For 14 point defects in crystals that contain titanium, the distance to the site's neighbours and density of states near the Fermi level were calculated with r2SCAN. The calculations were run in the unnamed plane-wave code, and the results are collected in the table.

| crystal | crystal structure | defect | mean distance to neighbours (Å) | DOS within 0.4 eV of the Fermi level (states/eV per atom) |
|---|---|---|---|---|
| Ti3C2F | P-4m2 | As-doped, cell of 24 atoms | 2.4639 | 0.61 |
| TiV7Al4C4 | Pm | 7.14% Nb | 2.1277 | 0.50 |
| Ti2BrN | P-6m2 | C-doped, −1% biaxial strain in the (0001) plane, cell of 36 atoms | 2.1779 | 0.49 |
| Ti8C5 | R-3m | P-doped, cell of 26 atoms | 2.3250 | 0.47 |
| Ti2AlN | P6_3/mmc | Pb-doped, cell of 32 atoms | 2.6906 | 0.42 |
| TiAl3 | I4/mmm | 25% V | 2.7603 | 0.38 |
| TiTa3C3 | R3m | Zr-doped, cell of 28 atoms | 2.3005 | 0.37 |
| Hf3Ti2N5 | R-3m | 16.7% Zr | 2.2802 | 0.36 |
| Ti6CN5 | C2/m | B-doped, cell of 24 atoms | 2.1439 | 0.35 |
| Hf2Ti4C3N3 | Cm | F-doped, cell of 24 atoms | 2.3297 | 0.34 |
| Hf2TiNb3N6 | P3m1 | 16.7% O | 2.2956 | 0.34 |
| HfTi2CN2 | Imm2 | Fe-doped, cell of 30 atoms | 2.2351 | 0.32 |
| HfTiSi2 | Pmn2_1 | Ge-doped, cell of 32 atoms | 2.6620 | 0.32 |
| ThTiB4 | Cmmm | 6.25% C | 1.8702 | 0.24 |

Among the listed crystals, the density of states near the Fermi level is highest for As-doped Ti3C2F, at 0.61 states/eV per atom, and lowest for ThTiB4 with 6.25% C, at 0.24 states/eV per atom. The distance to the site's neighbours cannot be told from the density of states near the Fermi level here, since no clear relation between the two is found. The 5 crystals that contain hafnium have a mean density of states near the Fermi level of 0.34 states/eV per atom, the others one of 0.43 states/eV per atom.